For this exercise we calculated the formation energy and lattice parameter a of 8 crystals of space group Imm2 that contain phosphorus with PBE+D3(BJ), using the unnamed code, and collected the results in the table. The mean atomic mass in the table is not a result of the calculations. It follows from the formula alone.

```
crystal    mean atomic mass (u)  formation energy (eV/atom)   a (Å)
AlBP2                     24.93                       -0.05  3.3053
Al4B4P5N3                 21.75                       -0.28  3.0681
Ga3Sb2P                   80.61                       -0.18  4.1712
Al2B2PN3                  18.57                       -0.65  2.8230
AlB3P4                    22.91                        0.25  3.3408
AlB3P2N2                  18.67                       -0.21  2.9837
InB3P2N2                  29.65                        0.10  3.0617
GaB3P2N2                  24.01                       -0.04  3.0008
```

No crystal in the table exceeds Ga3Sb2P in lattice parameter a (4.1712 Å), and none falls below Al2B2PN3 (2.8230 Å). Crystals with a higher mean atomic mass mostly have a larger lattice parameter a as well, although this is a tendency rather than a strict rule. Compare InB3P2N2 with AlB3P4. Although InB3P2N2 has the higher mean atomic mass of the two (29.65 u against 22.91 u), its lattice parameter a of 3.0617 Å is smaller than the 3.3408 Å of AlB3P4. Another case that goes against the trend involves GaB3P2N2 and Al4B4P5N3. Although the mean atomic mass of GaB3P2N2 (24.01 u) is higher than that of Al4B4P5N3 (21.75 u), the lattice parameter a of GaB3P2N2 (3.0008 Å) is smaller than that of Al4B4P5N3 (3.0681 Å). In the series AlB3P2N2 2.9837 Å, GaB3P2N2 3.0008 Å, InB3P2N2 3.0617 Å, one element moves down its group of the periodic table, and the lattice parameter a rises at each step. The 5 crystals that contain nitrogen have a mean lattice parameter a of 2.9875 Å, the others one of 3.6058 Å.